The table lists the elastic constant C12, formation energy, Debye temperature and density of 7 crystals that contain titanium, as calculated with PET-MAD-S 1.6 in UPET 0.3.1.

\begin{tabular}{lrrrr}
\hline
crystal & C12 (GPa) & formation energy (eV/atom) & elastic Debye temperature (K) & density (g/cm³) \\
\hline
TiNbN2 (P4/nmm) & 263.9 & -1.577 & 650 & 6.88 \\
TiTa3C3 (R3m) & 133.6 & -0.795 & 479 & 12.38 \\
TiZnBr6 (R-3) & 13.2 & -1.245 & 200 & 4.65 \\
Ti3S4 (P6\_3/m) & 43.2 & -1.696 & 472 & 3.42 \\
Ti3Pd2 (I4/mmm) & 108.5 & -0.438 & 343 & 7.38 \\
TiTaNb2N4 (R3m) & 159.6 & -1.333 & 507 & 9.29 \\
Ti2AlPt (P3m1) & 125.4 & -0.459 & 254 & 8.23 \\
\hline
\end{tabular}

A Debye temperature of 650 K is calculated for TiNbN2, the highest value in the table. The lowest, 200 K, belongs to TiZnBr6. The Debye temperature mostly increases along with the elastic constant C12. Ti2AlPt does not follow this tendency. Compared with Ti3S4, it has the higher elastic constant C12 (125.4 GPa against 43.2 GPa), but the lower Debye temperature (254 K against 472 K).